The table below lists the outward shift of the neighbours, maximum shift of a host atom and defect formation energy of 8 silicon vacancies, all calculated with r2SCAN in GPAW 26.7.0.

```
crystal       crystal structure                                                defect  mean outward shift of neighbours (Å)  max. shift of a host atom (Å)  defect formation energy (eV)
Si7Ge3                       C2            Si vacancy (site 3 of 4), cell of 29 atoms                                 -0.19                          0.282                           3.7
SiP2                       Pa-3                          Si vacancy, cell of 23 atoms                                 -0.06                          0.066                           3.0
Si                         Cmcm            Si vacancy (site 2 of 3), cell of 35 atoms                                 -0.08                          0.136                           4.2
TiTaSi4                  P2_1/m            Si vacancy (site 4 of 4), cell of 23 atoms                                 -0.02                          0.128                           0.3
SiGe                      I-4m2  Si vacancy (next to 2 Ge and 2 Si), cell of 29 atoms                                 -0.21                          0.345                           3.6
Si7Sn                     P-43m           Si vacancy (next to 4 Si), cell of 31 atoms                                 -0.25                          0.516                           3.0
TiCoSi                    P-62m  Si vacancy (next to 3 Co and 6 Ti), cell of 26 atoms                                 -0.12                          0.229                           3.5
Si10Ge12SnPb                 P1           Si vacancy (site 6 of 10), cell of 23 atoms                                 -0.28                          0.533                           2.6
```

At one end of the range stands the Si vacancy in TiTaSi4, whose outward shift of the neighbours of -0.02 Å is the largest in the table, and at the other end the Si vacancy in Si10Ge12SnPb, with -0.28 Å. The outward shift of the neighbours and the maximum shift of a host atom tend to move in opposite directions: where the outward shift of the neighbours is larger, the maximum shift of a host atom is mostly smaller.

This is not without exceptions. The Si vacancy in TiTaSi4, whose outward shift of the neighbours of -0.02 Å is larger than that of the Si vacancy in SiP2 (-0.06 Å), has a maximum shift of a host atom of 0.128 Å, which is larger than the 0.066 Å of the Si vacancy in SiP2. The 3 crystals that contain germanium have a mean outward shift of the neighbours of -0.23 Å, while the remaining ones average -0.11 Å. The defects are neutral, and their energies refer to atoms exchanged with the pure elements.